The table lists the mean nearest-neighbour distance, band gap and ionisation energy of 8 sheets that contain tungsten, calculated with rVV10 in the unnamed code.

```
crystal,form,mean nearest-neighbour distance (Å),band gap (eV),ionisation energy (eV)
HfW2O8,2 layers,1.8124,3.7,9.0
ZnWO4,3 layers,1.8676,3.1,7.7
W2MoS6,single layer,2.4354,1.7,5.9
Ag2WSe4,single layer,2.4789,1.1,5.2
WMoTe2S2,2 layers,2.5437,0.8,5.1
WSe2,4 layers,2.5734,1.0,5.0
WMoTe4,single layer,2.7639,1.0,4.9
WTe2,single layer,2.7665,1.0,4.8
```

Of all entries, HfW2O8 has the highest ionisation energy, at 9.0 eV, and WTe2 the lowest ionisation energy, at 4.8 eV. The ranking by ionisation energy is the exact reverse of the ranking by mean nearest-neighbour distance, without exception.